For 10 films with (001) faces, this entry gives work function and density of states near the Fermi level as obtained from r2SCAN calculations in VASP. Structural relaxation preceded these calculations and was done with PBEsol.

```
crystal,crystal structure,film,work function (eV),DOS within 0.2 eV of the Fermi level (states/eV per atom)
CoNi(001),Fd-3m,6.9 Å,4.67,1.11
TiPt(001),Pmma,9.6 Å,3.93,0.98
AlCo(001),P2_13,11.4 Å,4.55,0.94
Ti2Si3Ge(001),P2/c,8.6 Å,3.82,0.61
TiSi(001),Pnma,19.9 Å,4.12,0.55
Hf3Pd3Si2Pb(001),–,"11 Å, Pb at the surface",4.02,0.50
Ti2FeS4(001),C2/m,10.1 Å,5.10,0.46
CoNiSiGe(001),P2_1/m,11.7 Å,4.59,0.43
Al2Cu(001),P2/m,19.7 Å,4.34,0.31
Zr3CN2(001),I4/mmm,20.8 Å,2.19,0.24
```

In this set, the density of states near the Fermi level does not follow the work function in any recognizable way. Close in work function at 4.67 eV and 4.59 eV, CoNi(001) and CoNiSiGe(001) stand well apart in density of states near the Fermi level, at 1.11 states/eV per atom and 0.43 states/eV per atom. Ti2FeS4(001) shows the largest work function in the table (5.10 eV), while Zr3CN2(001) shows the smallest (2.19 eV).